### Crystals that contain magnesium: minimum optical phonon frequency, mean nearest-neighbour distance and maximum zone-centre phonon frequency without LO shift

The table lists the minimum optical phonon frequency, mean nearest-neighbour distance and maximum zone-centre phonon frequency without LO shift of 8 crystals that contain magnesium, calculated with MACE-MPA-0 in MACE.

```
crystal    structure  min. optical phonon at Γ (cm⁻¹)  mean nearest-neighbour distance (Å)  max. phonon at Γ, no LO shift (cm⁻¹)
MgNb2O6     P4_2/mnm                           -114.4                                2.016                                838.56
Mg2WGeO6          R3                           -104.1                                2.013                                779.67
MgZnAl4O8      F-43m                            195.2                                1.938                                726.57
MgSc4ZnO8      F-43m                            114.6                                2.070                                588.38
Mg4ZnO5         Immm                            124.1                                2.125                                564.21
Li2MgPb     P6_3/mmc                            -84.2                                2.854                                352.18
MgNi4S6          R-3                             82.7                                2.320                                347.53
Mg2TeS           R3m                             62.5                                2.576                                306.84
```

At the two ends of the mean nearest-neighbour distance range are Li2MgPb, with 2.854 Å, and MgZnAl4O8, with 1.938 Å. Sorting by maximum zone-centre phonon frequency without LO shift roughly reverses the order by mean nearest-neighbour distance: a higher maximum zone-centre phonon frequency without LO shift mostly goes with a smaller mean nearest-neighbour distance. Compare MgNb2O6 and MgZnAl4O8: the maximum zone-centre phonon frequency without LO shift of MgNb2O6 is higher (838.56 cm⁻¹ against 726.57 cm⁻¹), while its mean nearest-neighbour distance of 2.016 Å is larger than the 1.938 Å of MgZnAl4O8. In this table, a negative phonon frequency marks an imaginary mode, so the structure as given is not stable.